Surface energy and mean nearest-neighbour distance of films with (010) faces

Below are the surface energy and mean nearest-neighbour distance of 10 films with (010) faces. All values come from SevenNet-l3i5 calculations run in SevenNet.

```
crystal	crystal structure	film	surface energy (J/m²)	mean nearest-neighbour distance (Å)
PdBi2(010)	C2/m	6.4 Å	0.4	2.78
WP2(010)	Cmc2_1	16.8 Å	0.8	2.28
TiSi(010)	Cmmm	10.3 Å	1.2	2.64
Co2AsP(010)	Pmn2_1	15.6 Å	1.4	2.25
HfSnO4(010)	Cmmm	3.4 Å	1.8	2.06
NiPtSi2(010)	Pmc2_1	5.7 Å	1.8	2.28
GaAlN2(010)	Cm	6.3 Å	1.9	1.86
Si2N2O(010)	Cmc2_1	8.3 Å	2.1	1.65
ZrTiN2(010)	C2/m	14.0 Å	2.2	2.13
HfO2(010)	P2_1/c	5.2 Å	2.2	1.97
```

- Of the crystals, 3 contain nitrogen. Their mean surface energy is 2.1 J/m², compared with 1.4 J/m² for the remainder.
- Where the surface energy is higher, the mean nearest-neighbour distance is mostly smaller.
- ZrTiN2(010) departs from this pattern relative to GaAlN2(010). Its surface energy is higher, 2.2 J/m² against 1.9 J/m², while its mean nearest-neighbour distance is larger, 2.13 Å against 1.86 Å.